## Crystals of space group C222 that contain nickel, calculated volume per atom and formation energy

This table holds calculated volume per atom and formation energy for 8 crystals of space group C222 that contain nickel. The method is PBE, and the program is VASP. The mean atomic mass is derived from the formula alone.

```
crystal      volume per atom (Å³)  mean atomic mass (u)  formation energy (eV/atom)
Sm2Zn3Ni9                   13.82                 73.22                       -0.25
Sr2NiCu3As4                 19.08                 72.43                       -0.55
Al8NiAgIr2                  15.88                 63.90                       -0.42
Al8NiCuIr2                  15.28                 60.21                       -0.49
K2Ni3SiAs4                  20.52                 58.20                       -0.32
CrNiPd2B2                   11.77                 57.52                        0.00
Ni2WMoSi8                   13.32                 51.82                       -0.03
MnCo2NiC2                    9.37                 42.59                        0.27
```

The largest volume per atom belongs to K2Ni3SiAs4 (20.52 Å³), the smallest to MnCo2NiC2 (9.37 Å³). Crystals with a higher formation energy mostly have a smaller volume per atom. Compare K2Ni3SiAs4 with Al8NiCuIr2. With -0.32 eV/atom, K2Ni3SiAs4 has the higher formation energy (against -0.49 eV/atom), yet its volume per atom of 20.52 Å³ is larger than the 15.28 Å³ of Al8NiCuIr2.